# Computed values: mean nearest-neighbour distance and density of crystals of space group P2_1

Here are 11 crystals of space group P2_1. For each one the table gives the mean nearest-neighbour distance and density. These are calculated values, from MACE-MPA-0+D3(BJ) runs in MACE 0.3.16.

```
crystal    mean nearest-neighbour distance (Å)  density (g/cm³)
CaLiSiHO4                               1.5871              2.7
TiP2O7                                  1.5736              2.8
VP2O7                                   1.5734              2.9
CaLiGeHO4                               1.6375              3.3
CaLiSnHO4                               1.7143              3.8
Cd3Te3O10                               1.9581              6.2
SiGeSn2O8                               1.8778              6.2
HfTiO4                                  1.9998              7.6
Co2SiGe                                 2.3250              8.1
Hf2AsClO2                               2.2436              8.8
Hf2AsBrO2                               2.2719              9.3
```

Here density and mean nearest-neighbour distance mostly rise together. A higher density usually comes with a larger mean nearest-neighbour distance. Compare VP2O7 and CaLiSiHO4. VP2O7 has the higher density, 2.9 g/cm³ against 2.7 g/cm³. But its mean nearest-neighbour distance, 1.5734 Å, is smaller than the 1.5871 Å of CaLiSiHO4. Calculations like these do not tell us whether every crystal here can be made. Some exist only on paper.